# Results for crystals of space group Cm: effective hole mass and mean nearest-neighbour distance

The table covers 9 crystals of space group Cm. Their effective hole mass and mean nearest-neighbour distance were obtained from calculations with r2SCAN+SOC in the unnamed code. The mean atomic mass is not a result of the calculations. It follows from the formula.

```
crystal        mean atomic mass (u)  hole mass (mₑ)  mean nearest-neighbour distance (Å)
BeCu2SiSeS3                   42.42           0.595                                2.194
CaCu2SiSeS3                   46.30           0.734                                2.264
ZnCu2SiSeS3                   49.46           0.587                                2.228
Ti2SnPb3O9                    65.34           0.664                                2.015
Al2GaSb2As                    73.69           0.162                                2.534
Al2InSb2As                    81.20           0.149                                2.574
Zn3In3As2PTe3                 92.02           0.162                                2.503
ZnCd2HgSe4                   100.83           0.174                                2.556
ZnHgSe2                      105.98           0.105                                2.510
```

Crystals with a larger effective hole mass tend to have a lower mean atomic mass. The trend does not hold for ZnCd2HgSe4 compared with Al2InSb2As. With an effective hole mass of 0.174 mₑ against 0.149 mₑ, ZnCd2HgSe4 still has the higher mean atomic mass, 100.83 u against 81.20 u. Of the entries, 3 contain silicon. Their mean effective hole mass is 0.639 mₑ, compared with 0.236 mₑ for the remainder. CaCu2SiSeS3 marks the upper end of the effective hole mass range with 0.734 mₑ, and ZnHgSe2 the lower end with 0.105 mₑ.